## Calculated maximum shift of a host atom, outward shift of the neighbours and defect formation energy for indium vacancies in crystals that contain nitrogen

What follows is a table of maximum shift of a host atom, outward shift of the neighbours and defect formation energy for 12 indium vacancies in crystals that contain nitrogen, computed with SevenNet-l3i5 in SevenNet.

\begin{tabular}{lrrrrr}
\hline
crystal & crystal structure & defect & max. shift of a host atom (Å) & mean outward shift of neighbours (Å) & defect formation energy (eV) \\
\hline
ZrTiInN & P-6m2 & In vacancy (next to 6 In and 6 Ti), cell of 31 atoms & 0.020 & 0.0 & 1.87 \\
Sc3Al3GaIn4BN12 & P3 & In vacancy (site 3 of 4), cell of 23 atoms & 0.080 & 0.0 & 5.56 \\
YScInN3 & P3m1 & In vacancy, cell of 23 atoms & 0.118 & 0.1 & 3.84 \\
Ga3In5N8 & P-4 & In vacancy (site 4 of 4), cell of 31 atoms & 0.131 & 0.1 & 5.94 \\
ScInN2 & P2/m & In vacancy (site 1 of 2), cell of 23 atoms & 0.132 & 0.1 & 2.79 \\
Sc2InN3 & P2\_1/m & In vacancy, cell of 23 atoms & 0.138 & 0.1 & 3.26 \\
YSc2InN4 & C2/m & In vacancy, cell of 31 atoms & 0.181 & 0.2 & 2.50 \\
GaInN2 & R3m & In vacancy, cell of 27 atoms & 0.202 & 0.1 & 5.99 \\
GaIn3N4 & P3m1 & In vacancy (site 1 of 3), cell of 31 atoms & 0.252 & 0.1 & 6.11 \\
AlIn2N3 & P3m1 & In vacancy (site 3 of 4), cell of 35 atoms & 0.261 & 0.1 & 6.16 \\
InAlN2 & I-42d & In vacancy, cell of 31 atoms & 0.292 & 0.3 & 5.60 \\
In2AsN & R3m & In vacancy (3-fold site), cell of 51 atoms & 0.584 & 0.6 & 2.00 \\
\hline
\end{tabular}

The maximum shift of a host atom is largest for the In vacancy in In2AsN (0.584 Å) and smallest for the In vacancy in ZrTiInN (0.020 Å). On the whole, the outward shift of the neighbours goes up with the maximum shift of a host atom: where the maximum shift of a host atom is larger, the outward shift of the neighbours is mostly larger too. An example that does not fit is the In vacancy in AlIn2N3, whose maximum shift of a host atom of 0.261 Å is larger than the 0.181 Å of the In vacancy in YSc2InN4, while its outward shift of the neighbours, at 0.1 Å, is smaller than the 0.2 Å of the In vacancy in YSc2InN4. All defects here are neutral. Their energies are for atoms exchanged with the pure elements.